## The maximum atomic spin moment and degree of spin polarisation near the Fermi level of crystals of two elements

The table below lists the maximum atomic spin moment and degree of spin polarisation near the Fermi level of 8 crystals of two elements, all calculated with PBEsol in Elk. The structures used here were relaxed beforehand with a different method, PBE.

```
crystal     structure  max. spin moment of an atom (μB)  degree of spin polarisation (%)
TmN         rock salt                              1.72                               93
FeRh        CsCl type                              3.22                               79
MnNi        CsCl type                              3.47                               60
CoSi        CsCl type                              0.54                               55
Co2Si    antifluorite                              0.29                               41
TiS       zinc blende                              0.48                               38
MnZn3      Cu3Au type                              2.87                               30
MnS         rock salt                              4.08                                9
```

A first guess might be that maximum atomic spin moment and degree of spin polarisation near the Fermi level go together, but in this table they show no clear relation.